Results for crystals that contain indium: maximum atomic spin moment and formation energy

For 8 crystals that contain indium, the maximum atomic spin moment and formation energy were calculated with PBE+U, using VASP, and are summarised in the table.

```
crystal      structure  max. spin moment of an atom (μB)  formation energy (eV/atom)
Mn2InCuO6         C2/c                               3.8                       −1.66
EuLuInAu2     P4_2/mnm                               6.7                       −0.70
Ca2CrInO5         Ima2                               2.9                       −2.50
GdIn4Co9        I4/mcm                               7.0                        0.07
Mn2CrIn3O9        Cmcm                               4.2                       −2.01
Gd4ZrAl9In6       R-3m                               6.9                       −0.35
Eu2InSi2        P4/mbm                               6.7                       −0.42
NbVInO6         P4_2nm                               1.0                       −2.53
```

Of the crystals listed, GdIn4Co9 has the highest formation energy, at 0.07 eV/atom, and NbVInO6 the lowest, at −2.53 eV/atom. The formation energy and the maximum atomic spin moment tend to rise together, with a higher formation energy usually accompanied by a larger maximum atomic spin moment. One departure from this is found for Mn2InCuO6 compared with Mn2CrIn3O9. The formation energy is higher for Mn2InCuO6 (−1.66 eV/atom against −2.01 eV/atom), but the maximum atomic spin moment is smaller (3.8 μB against 4.2 μB). Averaged over the 4 crystals that contain oxygen, the formation energy is −2.17 eV/atom. For the remaining crystals the average is −0.35 eV/atom.